The table below contains 10 arsenic-doped crystals. For each of them it gives the change in volume per atom and distance to the site's neighbours, which were calculated with PET-OMAD-S using UPET 0.3.1.

| crystal | crystal structure | defect | change in volume (%) | mean distance to neighbours (Å) |
|---|---|---|---|---|
| TaSiC2 | P6_3mc | As-doped, cell of 32 atoms | 3.03 | 2.41 |
| Ba3Zn3P2TeO14 | P321 | As-doped, cell of 46 atoms | 1.28 | 1.73 |
| Ti7PtSi8 | Pm | As-doped, cell of 32 atoms | 1.03 | 2.63 |
| Si5Sn3 | P1 | As-doped, cell of 32 atoms | 0.89 | 2.60 |
| Al2GaP3 | Imm2 | As-doped, cell of 30 atoms | 0.75 | 2.43 |
| GaP | zinc blende | As-doped, cell of 32 atoms | 0.74 | 2.43 |
| Ga2InP3 | Cm | As-doped, −3.6% biaxial strain in the (11-20) plane, cell of 24 atoms | 0.59 | 2.47 |
| NbN | WC type | As-doped, cell of 36 atoms | 0.52 | 2.35 |
| Si3C | P-4m2 | As-doped, +1.2% biaxial strain in the (001) plane, cell of 32 atoms | 0.05 | 2.13 |
| Ba3Al3SiGe2 | R32 | As-doped, cell of 36 atoms | -0.11 | 2.54 |

Knowing the distance to the site's neighbours of a crystal in this set does not tell you much about its change in volume per atom. The distance to the site's neighbours hardly separates As-doped TaSiC2 (2.41 Å) from As-doped Al2GaP3 (2.43 Å), whereas the change in volume per atom does: 3.03 % for As-doped TaSiC2 and 0.75 % for As-doped Al2GaP3. The largest change in volume per atom in the table belongs to As-doped TaSiC2, at 3.03 %. The smallest belongs to As-doped Ba3Al3SiGe2, at -0.11 %.